Using the unnamed code with PBE, I obtained density, mean nearest-neighbour distance and net spin moment per atom for 9 crystals that contain iridium. These are listed in the table.

| crystal | structure | density (g/cm³) | mean nearest-neighbour distance (Å) | net moment per atom (μB) |
|---|---|---|---|---|
| LaMnCrIr2As12 | P-1 | 8.04 | 2.4703 | 0.12 |
| LaMn2Ir2As12 | C2/m | 8.19 | 2.4478 | 0.06 |
| Ir6MoSi6 | P6/mmm | 12.27 | 2.4735 | 0.12 |
| NbCo3Ir3Mo | Pm | 14.53 | 2.6015 | 0.11 |
| Ni3Cu3Ir2 | P2/c | 12.51 | 2.5225 | 0.24 |
| VIr2RuO8 | Cmm2 | 8.67 | 1.9470 | 0.06 |
| Sr2MgIrO6 | Fm-3m | 6.44 | 2.1207 | 0.19 |
| Al2CoIr | P4/mmm | 9.96 | 2.5224 | 0.07 |
| FeNi4Ir2Ge | P4/mmm | 12.50 | 2.5388 | 0.70 |

- The largest value of mean nearest-neighbour distance in this set, 2.6015 Å, is that of NbCo3Ir3Mo. The smallest, 1.9470 Å, is that of VIr2RuO8.
- As a rule, the mean nearest-neighbour distance is larger where the density is higher, though not in every case.
- An exception is VIr2RuO8: its density (8.67 g/cm³) is higher than that of LaMnCrIr2As12 (8.04 g/cm³), yet its mean nearest-neighbour distance (1.9470 Å) is smaller than that of LaMnCrIr2As12 (2.4703 Å).